# Results for crystals of space group Cm: band gaps

This page collects calculated band gaps for 9 crystals of space group Cm. The calculations used HSE06 as implemented in VASP. Before these calculations, all structures had been relaxed with r2SCAN. Only the mean atomic mass is not a calculated value. It is derived from the formula.

| crystal | mean atomic mass (u) | band gap (eV) |
|---|---|---|
| ZnCd2Hg3Te3S3 | 114.2 | 0.2 |
| SnPb2Te2Se | 144.5 | 0.8 |
| TaNbAs4 | 95.6 | 0.0 |
| GaCd2AgSe3S | 83.9 | 1.6 |
| Mg3Sc2Al3InO12 | 26.2 | 5.4 |
| Sc3AlB2N6 | 22.3 | 3.2 |
| Ga2InP3 | 57.9 | 2.0 |
| Si3Ge2Sn | 58.0 | 0.7 |
| Zr3Hf3SN6O2 | 63.8 | 2.3 |

The mean atomic mass and the band gap tend to move in opposite directions: where the mean atomic mass is higher, the band gap is usually smaller. The tendency does not hold for SnPb2Te2Se and TaNbAs4. With a mean atomic mass of 144.5 u against 95.6 u, SnPb2Te2Se still has a band gap of 0.8 eV, which is larger than the 0.0 eV of TaNbAs4.